Using LDA as implemented in VASP, we obtain the Debye temperature, elastic constant C44 and maximum zone-centre phonon frequency without LO shift of 12 crystals of space group P4/mmm, shown in the table.

```
crystal    elastic Debye temperature (K)  C44 (GPa)  max. phonon at Γ, no LO shift (cm⁻¹)
TlAg                               72.21        4.2                                   107
ZnHg                              104.64       16.3                                   107
CsPbBr2Cl                         142.95        4.2                                   153
NaInO                             368.79       40.9                                   311
Mg3ZnSe4                          382.49       45.7                                   250
AlCuIr2                           383.27      160.9                                   329
AlCuRh2                           440.62      139.0                                   327
NiIr3                             441.27      246.6                                   258
BaHf2PbO6                         453.07       81.8                                   786
BaCaHf2O6                         491.28       62.4                                   843
NbAlPb2O6                         515.96      109.9                                   739
ScAlN2                           1018.59      207.6                                   647
```

The data show a broad trend in which the Debye temperature is higher where the maximum zone-centre phonon frequency without LO shift is higher. The tendency does not hold for AlCuIr2 and NiIr3. With a maximum zone-centre phonon frequency without LO shift of 329 cm⁻¹, AlCuIr2 exceeds NiIr3 (258 cm⁻¹) in this respect, but its Debye temperature of 383.27 K is lower than that of NiIr3, which is 441.27 K. The 4 crystals that contain oxygen have a mean maximum zone-centre phonon frequency without LO shift of 670 cm⁻¹, and the others one of 272 cm⁻¹.